# Calculated gap between filled and empty levels, defect formation energy and outward shift of the neighbours for oxygen vacancies in crystals that contain oxygen

I ran r2SCAN calculations in the unnamed plane-wave code for 9 oxygen vacancies in crystals that contain oxygen, and the table gives the resulting gap between filled and empty levels, defect formation energy and outward shift of the neighbours.

```
crystal     crystal structure                                               defect  gap between filled and empty levels (eV)  defect formation energy (eV)  mean outward shift of neighbours (Å)
Cd6SnO8                 Fm-3m            O vacancy (6-fold site), cell of 29 atoms                                      0.00                         3.460                                   0.0
Sr2HfSnO6                C2/m            O vacancy (3-fold site), cell of 29 atoms                                      3.47                         5.163                                  −0.1
LuScSi2O7                  C2            O vacancy (site 2 of 4), cell of 32 atoms                                      3.23                         6.460                                  −0.2
Mg2Zn5O7                  R3m            O vacancy (site 3 of 7), cell of 41 atoms                                      1.73                         4.124                                  −0.2
SrSb2O6                 P-31m                          O vacancy, cell of 26 atoms                                      2.09                         4.033                                  −0.1
BaO2                     Pnma            O vacancy (site 1 of 2), cell of 23 atoms                                      3.85                         0.660                                  −1.1
Ba2TiSnO6                Amm2  O vacancy (next to 1 Sn and 1 Ti), cell of 39 atoms                                      1.71                         4.699                                  −0.1
Hf3Ti3N4O6               Amm2           O vacancy (next to 4 Ti), cell of 47 atoms                                      0.46                         5.335                                   0.1
Si2GeO6                    C2            O vacancy (site 3 of 3), cell of 53 atoms                                      5.06                         5.583                                  −0.3
```

The outward shift of the neighbours and the gap between filled and empty levels tended to move in opposite directions: where the outward shift of the neighbours was larger, the gap between filled and empty levels was mostly smaller. This did not hold for the O vacancy in Sr2HfSnO6 compared with the O vacancy in Mg2Zn5O7. With a larger outward shift of the neighbours of −0.1 Å against −0.2 Å, the O vacancy in Sr2HfSnO6 still had a larger gap between filled and empty levels, 3.47 eV against 1.73 eV. The O vacancy in Si2GeO6 had the largest gap between filled and empty levels in the table (5.06 eV), and the O vacancy in Cd6SnO8 had the smallest gap between filled and empty levels (0.00 eV).